# Table: bulk modulus, estimated Vickers hardness and mean nearest-neighbour distance of crystals of space group P3m1

This entry records the bulk modulus, estimated Vickers hardness and mean nearest-neighbour distance of 10 crystals of space group P3m1. The values came from PET-OMat-S calculations run in UPET 0.3.1.

```
crystal    bulk modulus (GPa)  estimated Vickers hardness (GPa)  mean nearest-neighbour distance (Å)
Al2GaAsN2                 114                               9.2                               2.0340
Ge5C3                     108                               8.1                               2.0162
Al3AsPN                    87                               5.7                               2.1721
Al2InP3                    74                               6.1                               2.4059
Ga3As2N                    72                               5.4                               2.2326
AlInP2                     69                               5.7                               2.4299
Ga5BAs6                    66                               6.1                               2.3835
Al2InAs3                   59                               5.0                               2.5071
Ga5InAs6                   56                               5.1                               2.5019
Al2InSb3                   45                               3.4                               2.7221
```

The estimated Vickers hardness was highest for Al2GaAsN2 (9.2 GPa) and lowest for Al2InSb3 (3.4 GPa). A higher estimated Vickers hardness tended to go with a higher bulk modulus in this table. Ga5BAs6 and Al3AsPN were one exception. Although Ga5BAs6 had the higher estimated Vickers hardness (6.1 GPa, against 5.7 GPa for Al3AsPN), its bulk modulus of 66 GPa was lower than the 87 GPa of Al3AsPN.